# The maximum zone-centre phonon frequency without LO shift and formation energy of crystals that contain antimony

Here we look at 9 crystals that contain antimony. For each one, the table gives the maximum zone-centre phonon frequency without LO shift and formation energy as calculated with r2SCAN using VASP 6.6.1.

| crystal | structure | max. phonon at Γ, no LO shift (cm⁻¹) | formation energy (eV/atom) |
|---|---|---|---|
| Ga4SbAs3 | Pmm2 | 265.8 | -0.377 |
| AlIn2SbP2 | Imm2 | 373.4 | -0.339 |
| GaInSbP | Pmm2 | 304.3 | -0.253 |
| GaInSb2 | P3m1 | 205.8 | -0.204 |
| InSb | rock salt | 99.8 | -0.048 |
| GaSb | rock salt | 117.8 | 0.058 |
| InBSbN | P3m1 | 842.1 | 0.071 |
| B4Sb3P | P-43m | 673.6 | 0.215 |
| Cu2AgSb | F-43m | 119.3 | 0.272 |

Looking down the column, Cu2AgSb has the highest formation energy in the table (0.272 eV/atom), while Ga4SbAs3 has the lowest (-0.377 eV/atom). Within this table, knowing the formation energy of a crystal does not help to predict its maximum zone-centre phonon frequency without LO shift in any clear way. Here is another way to group the data. Taking only the 4 crystals that contain gallium, the mean formation energy is -0.194 eV/atom. All the others give 0.034 eV/atom.

Keep in mind that these calculations say nothing about whether every crystal here can actually be made. Some are known only on paper.